Calculations with G0W0@r2SCAN in VASP gave the minimum direct gaps of 6 crystals that contain gallium, which are listed here. Prior to these calculations, the structures were relaxed with HSE06+D3. The mean atomic mass in the table is taken from the chemical formula, not from the calculations.

```
crystal      structure  minimum direct gap (eV)  mean atomic mass (u)
GaHgCl4            P-1                      5.4                 68.69
GaBN2            P-6m2                      3.4                 27.14
Ga8Se5S3          P3m1                      2.4                 65.55
GaSe               R3m                      2.3                 74.35
Ga2TeSe          P-6m2                      1.3                 86.50
Ga7InTe3Se5       P3m1                      1.3                 86.28
```

The mean atomic mass is mostly lower where the minimum direct gap is larger, though not in every case. GaHgCl4 and GaBN2 run against this tendency: GaHgCl4 has the larger minimum direct gap (5.4 eV against 3.4 eV), yet its mean atomic mass is higher (68.69 u against 27.14 u).